## Computed mean nearest-neighbour distance, density and minimum direct gap of crystals of two elements

Below you will find 14 crystals of two elements with their mean nearest-neighbour distance, density and minimum direct gap, all of them computed with PBE+D3(BJ) in Quantum ESPRESSO 7.5.

```
crystal    structure  mean nearest-neighbour distance (Å)  density (g/cm³)  minimum direct gap (eV)
Na3Sb          Fm-3m                                 3.19            3.166                     0.62
SrSe2         I4/mmm                                 2.69            4.782                     0.70
Li3Bi          Fm-3m                                 2.82            5.513                     1.40
AlSb     zinc blende                                 2.66            4.256                     1.54
Sb2O3           Pccn                                 2.03            5.881                     1.94
BeCl2       fluorite                                 2.57            2.547                     2.03
Bi2O3           Pccn                                 2.14            8.870                     2.27
CdI2          P6_3mc                                 3.00            5.708                     2.29
BiI3             P-3                                 3.09            5.426                     2.47
MgO         wurtzite                                 1.97            2.826                     3.53
CdCl2      CdI2 type                                 2.65            4.056                     3.60
SeO2          Pmc2_1                                 1.70            4.166                     3.74
AlN      zinc blende                                 1.89            3.249                     4.12
CsBr       CsCl type                                 3.72            4.441                     4.49
```

Comparing the mean nearest-neighbour distance with the density, there is no clear relation between them for this set of crystals. Of all the crystals here, Bi2O3 has the highest density (8.870 g/cm³), while BeCl2 has the lowest (2.547 g/cm³).